Effective hole mass, effective electron mass and band gap calculated for crystals that contain chlorine

This table reports the effective hole mass, effective electron mass and band gap of 6 crystals that contain chlorine, calculated with rev-vdW-DF2 using Quantum ESPRESSO.

| crystal | hole mass (mₑ) | electron mass (mₑ) | band gap (eV) |
|---|---|---|---|
| HgCl (I4/mmm) | 1.20 | 0.56 | 2.25 |
| SnPbCl4 (P2/m) | 1.18 | 0.53 | 2.17 |
| ZnPbNCl (P3m1) | 1.15 | 0.34 | 1.36 |
| ScInAsCl (R3m) | 1.21 | 1.19 | 1.32 |
| CoIrCl6 (C2) | 1.92 | 2.33 | 0.81 |
| CoBr2Cl (Cmcm) | 3.29 | 1.09 | 0.68 |

Moving to entries with a larger effective hole mass, one usually finds that the band gap is smaller. This does not hold for HgCl compared with ZnPbNCl. With a larger effective hole mass, 1.20 mₑ versus 1.15 mₑ, HgCl nonetheless has a larger band gap, 2.25 eV versus 1.36 eV. At the upper end of the range of band gap lies HgCl with 2.25 eV, and at the lower end CoBr2Cl with 0.68 eV.